Calculated minimum direct gap, ionisation energy and electron affinity for films with (010) faces

Listed are 9 films with (010) faces with their minimum direct gap, ionisation energy and electron affinity, as calculated in Quantum ESPRESSO 7.5 with HSE06. The crystal structures had been relaxed with r2SCAN beforehand.

| crystal | crystal structure | film | minimum direct gap (eV) | ionisation energy (eV) | electron affinity (eV) |
|---|---|---|---|---|---|
| Sr3P4(010) | Fdd2 | 12.9 Å | 1.58 | 3.60 | 2.020 |
| Sr2PdO3(010) | Immm | 7.9 Å | 1.53 | 4.19 | 2.661 |
| La3SiI5(010) | P-1 | 8.7 Å | 1.00 | 4.22 | 3.222 |
| YScO3(010) | P2_1/m | 5.6 Å | 4.39 | 5.36 | 1.195 |
| NaHS(010) | P2_1/m | 9.0 Å | 4.24 | 6.14 | 1.933 |
| CaC2(010) | C2/c | 8.2 Å | 3.43 | 6.21 | 2.778 |
| CsCN(010) | Amm2 | 8.6 Å | 6.41 | 6.73 | 0.726 |
| TiSiO4(010) | Cmmm | 12.6 Å | 2.62 | 8.77 | 6.149 |
| TiO2(010) | Pbca | 4.6 Å | 5.05 | 9.25 | 4.242 |

At the top of the range in minimum direct gap stood CsCN(010) with 6.41 eV, and at the bottom La3SiI5(010) with 1.00 eV. Where the minimum direct gap was larger, the ionisation energy was mostly higher too. YScO3(010) and TiSiO4(010) did not fit the tendency. YScO3(010) had the larger minimum direct gap, 4.39 eV against 2.62 eV, and still the lower ionisation energy, 5.36 eV against 8.77 eV.